The following table gives the densities of states near the Fermi level of 10 crystals that contain silicon, as calculated in VASP 6.6.1 with LDA. No calculation was needed for the mean atomic mass, since it follows from the formula.

```
crystal,mean atomic mass (u),DOS within 0.2 eV of the Fermi level (states/eV per atom)
TaSiGe (Fdd2),94,0.35
LaSi (Pnma),83,0.88
TaSi2 (Fddd),79,0.30
TaNbSiC (R3m),78,0.66
Nb2VSi5Ge (I4mm),50,0.34
SrSi2 (I4_1/amd),48,0.26
ZrTiSi4 (Amm2),42,0.23
Si3Ge2C (P3m1),40,0.14
TiSi (rock salt),38,0.30
SiC (I-4m2),20,0.22
```

In most cases, a higher mean atomic mass goes together with a higher density of states near the Fermi level. Compare ZrTiSi4 and TiSi: the mean atomic mass is higher for ZrTiSi4 (42 u as opposed to 38 u), yet the density of states near the Fermi level of ZrTiSi4 is lower, at 0.23 states/eV per atom against 0.30 states/eV per atom. The density of states near the Fermi level ranges from 0.14 states/eV per atom for Si3Ge2C to 0.88 states/eV per atom for LaSi.